Effective electron mass and band gap of crystals that contain oxygen

The table holds calculated effective electron mass and band gap. It covers 6 crystals that contain oxygen. The calculations used r2SCAN in the unnamed plane-wave code. Structures: relaxed first with PBEsol, a separate method. The mass column needs no calculation. The formula fixes it.

| crystal | structure | electron mass (mₑ) | mean atomic mass (u) | band gap (eV) |
|---|---|---|---|---|
| La2O3 | P-3m1 | 1.28 | 65.2 | 4.23 |
| RbCuH2O2 | C2 | 0.78 | 30.5 | 2.69 |
| Ba3SrTa2O9 | P-3m1 | 0.71 | 67.0 | 4.06 |
| LaYAl2O6 | I-42m | 0.64 | 37.8 | 4.22 |
| Ga3InCu4O8 | P-3m1 | 0.56 | 44.1 | 0.90 |
| MgZn4O5 | R3m | 0.23 | 36.6 | 1.45 |

Of all entries, La2O3 has the largest band gap: 4.23 eV. At the other end is Ga3InCu4O8, with 0.90 eV. In most cases a larger effective electron mass goes with a larger band gap. This is a tendency, not a law. Not every pair fits. For RbCuH2O2 the effective electron mass is 0.78 mₑ and the band gap is 2.69 eV. For LaYAl2O6 they are 0.64 mₑ and 4.22 eV. The band gap of RbCuH2O2 is smaller, although its effective electron mass is larger.